Values of density and volume per atom for 12 crystals that contain tungsten are given below. They were calculated with UPET 0.3.1 at the PET-OMAD-S level. Mean atomic mass comes from the chemical formula, not from the calculations.

```
crystal             density (g/cm³)  mean atomic mass (u)  volume per atom (Å³)
WS3 (Imma)                     6.17                  70.0                 18.85
ZrW2 (cubic Laves)            13.99                 153.0                 18.16
TaW (Cmme)                    18.24                 182.4                 16.60
TaNbW2 (C2/m)                 16.12                 160.4                 16.52
AuW3 (Fm-3m)                  19.38                 187.1                 16.03
NaW3O9 (P6/mmm)                6.60                  55.3                 13.91
Ti2VWSi4 (Pmmm)                6.62                  55.4                 13.88
TaNb2W3C5 (Cm)                13.16                  88.9                 11.22
TaW3O8 (Pmmm)                 10.68                  71.7                 11.15
HfNbWC3 (P3m1)                12.25                  81.9                 11.10
TaWN2 (P-6m2)                 15.72                  98.2                 10.37
W5MoN6 (P-6m2)                15.10                  91.6                 10.07
```

Knowing the mean atomic mass of a crystal here says little about its volume per atom.